Crystals of three elements: elastic constant C12, density, Young's modulus and elastic constant C11

The elastic constant C12, density, Young's modulus and elastic constant C11 of 15 crystals of three elements are given below. Each value is a calculated result. The calculations used PET-OMat-S in UPET.

| crystal | C12 (GPa) | density (g/cm³) | Young's modulus (GPa) | C11 (GPa) |
|---|---|---|---|---|
| PdPtF6 (R-3) | 12.22 | 6.19 | 46 | 52 |
| Si3Ge2Sn5 (R3m) | 25.85 | 4.75 | 63 | 76 |
| Si5Ge2Sn5 (P3m1) | 23.83 | 4.52 | 55 | 76 |
| NaZnH3 (cubic perovskite) | 34.94 | 3.03 | 69 | 78 |
| In2FeS4 (spinel) | 55.64 | 4.52 | 78 | 95 |
| MgPbS2 (P4/mmm) | 54.39 | 5.30 | 86 | 102 |
| YZnSi (P-62m) | 72.02 | 5.23 | 92 | 114 |
| HfTi5Sn4 (P4/m) | 80.64 | 7.40 | 140 | 173 |
| ZrTiAs2 (P-6m2) | 71.54 | 6.31 | 165 | 173 |
| NiPtGe (I-4m2) | 155.63 | 11.70 | 92 | 182 |
| Zr3SiC4 (P6_3mc) | 172.95 | 5.08 | 155 | 240 |
| Al3RhIr2 (P4/mmm) | 159.90 | 11.54 | 264 | 324 |
| Fe5Ni3Pt2 (P4/mmm) | 47.87 | 11.48 | 248 | 354 |
| GaAlN2 (P-4m2) | 41.14 | 4.63 | 285 | 367 |
| TiNb3N4 (P-6m2) | 167.45 | 7.34 | 484 | 549 |

The Young's modulus mostly grows with the elastic constant C11. A few crystals may break this pattern. NiPtGe and HfTi5Sn4 go against this tendency. NiPtGe has the higher elastic constant C11, 182 GPa against 173 GPa. Yet its Young's modulus is lower, 92 GPa against 140 GPa. The highest elastic constant C11 belongs to TiNb3N4, with 549 GPa. The lowest belongs to PdPtF6, with 52 GPa. Split the table by whether the crystals contain titanium. The 3 that do have a mean elastic constant C11 of 298 GPa. The rest have 172 GPa.